# Bulk modulus, minimum direct gap and shear modulus of crystals that contain oxygen: calculated values

Listed below are 7 crystals that contain oxygen together with their bulk modulus, minimum direct gap and shear modulus. These quantities were computed with r2SCAN+D3(BJ), and the calculations were run in VASP.

\begin{tabular}{lrrrr}
\hline
crystal & structure & bulk modulus (GPa) & minimum direct gap (eV) & shear modulus (GPa) \\
\hline
Cu2O & Pn-3m & 129.7 & 0.80 & 3 \\
Ag2C2SN2O & Pm & 19.8 & 2.68 & 5 \\
Bi2O3 & Fd-3m & 41.2 & 3.04 & 22 \\
TeCO & R3m & 8.0 & 3.28 & 5 \\
SrO & rock salt & 96.4 & 3.83 & 62 \\
CaO & rock salt & 120.6 & 4.56 & 85 \\
HO & P4\_12\_12 & 27.1 & 5.13 & 19 \\
\hline
\end{tabular}

Crystals with a larger minimum direct gap generally have a higher shear modulus as well, although the relation is not strict. One deviation concerns HO and SrO. The minimum direct gap is larger for HO, at 5.13 eV against 3.83 eV, but the shear modulus of HO, 19 GPa, is lower than that of SrO, 62 GPa. The minimum direct gap ranges from 0.80 eV for Cu2O to 5.13 eV for HO.